# The lattice parameter a, density, elastic constant C12 and maximum zone-centre phonon frequency without LO shift of crystals of the CsCl type

The table lists the lattice parameter a, density, elastic constant C12 and maximum zone-centre phonon frequency without LO shift of 12 crystals of the CsCl type. The values were calculated with PET-OMat-S in UPET 0.3.1.

| crystal | a (Å) | density (g/cm³) | C12 (GPa) | max. phonon at Γ, no LO shift (cm⁻¹) |
|---|---|---|---|---|
| ScAg | 3.44 | 6.249 | 71 | 158.63 |
| TiAu | 3.27 | 11.632 | 128 | 135.87 |
| MgCd | 3.51 | 5.231 | 43 | 172.78 |
| NiCu | 2.82 | 9.030 | 174 | 264.62 |
| RuSi | 2.94 | 8.475 | 126 | 230.13 |
| ThBi | 3.94 | 11.937 | 63 | 94.56 |
| ScAl | 3.38 | 3.092 | 70 | 277.90 |
| YAg | 3.64 | 6.750 | 48 | 118.41 |
| ZnNi | 2.89 | 8.571 | 155 | 237.71 |
| LaAg | 3.83 | 7.268 | 35 | 94.99 |
| LaAl | 3.80 | 5.011 | 39 | 184.39 |
| VMn | 2.87 | 7.417 | 112 | 245.85 |

Crystals with a larger lattice parameter a mostly have a lower elastic constant C12. TiAu goes against this tendency when set beside VMn. Its lattice parameter a is larger (3.27 Å against 2.87 Å). Its elastic constant C12 is higher (128 GPa against 112 GPa). The comparison of ThBi with MgCd also runs against the tendency. The lattice parameter a of ThBi is 3.94 Å, and that of MgCd is 3.51 Å. The elastic constant C12 of ThBi, however, is higher, at 63 GPa compared with 43 GPa.